# Minimum direct gap, effective electron mass and effective hole mass of crystals of three elements

The values in the table are computed ones: the minimum direct gap, effective electron mass and effective hole mass of 10 crystals of three elements, from HSE06+D3(BJ) runs in the unnamed code. We did not relax the structures with the same method. They had been relaxed with r2SCAN+D3(BJ) before these calculations. We list the mean atomic mass as well, but it is fixed by the formula and not computed in these runs.

```
crystal	minimum direct gap (eV)	mean atomic mass (u)	electron mass (mₑ)	hole mass (mₑ)
H2C7O6 (P-1)	3.25	12.1	4.49	1.73
H8C16S3 (P2_12_12_1)	3.68	11.0	3.66	4.24
H2Se6C7 (P-1)	1.79	37.3	2.27	1.28
HfTiS4 (P-3m1)	1.11	59.1	0.97	2.63
ZrHfS4 (P-3m1)	2.36	66.3	0.76	0.75
ScSiSe3 (R-3)	2.15	62.0	0.74	1.88
Pt2Sn3S10 (C2/m)	2.24	71.1	0.73	1.37
WMo3S8 (Imm2)	2.01	60.7	0.57	0.67
Ge3As2P (C2/m)	1.10	66.5	0.38	0.30
TiGeTe6 (C2/m)	0.75	110.8	0.24	0.37
```

If you compare two crystals from the table, the one with the larger effective hole mass usually also has the larger effective electron mass. The tendency does not hold for ScSiSe3 and H2Se6C7. The effective hole mass of ScSiSe3 is larger, 1.88 mₑ compared with 1.28 mₑ, but its effective electron mass, 0.74 mₑ, is smaller than that of H2Se6C7, 2.27 mₑ.

Likewise, HfTiS4 has a larger effective hole mass than H2C7O6 (2.63 mₑ and 1.73 mₑ), whereas its effective electron mass, 0.97 mₑ, is smaller than the 4.49 mₑ of H2C7O6. H8C16S3 has the largest effective hole mass in the table, at 4.24 mₑ, and Ge3As2P has the smallest effective hole mass, at 0.30 mₑ. The 3 crystals that contain carbon have a mean effective hole mass of 2.42 mₑ, the others one of 1.14 mₑ.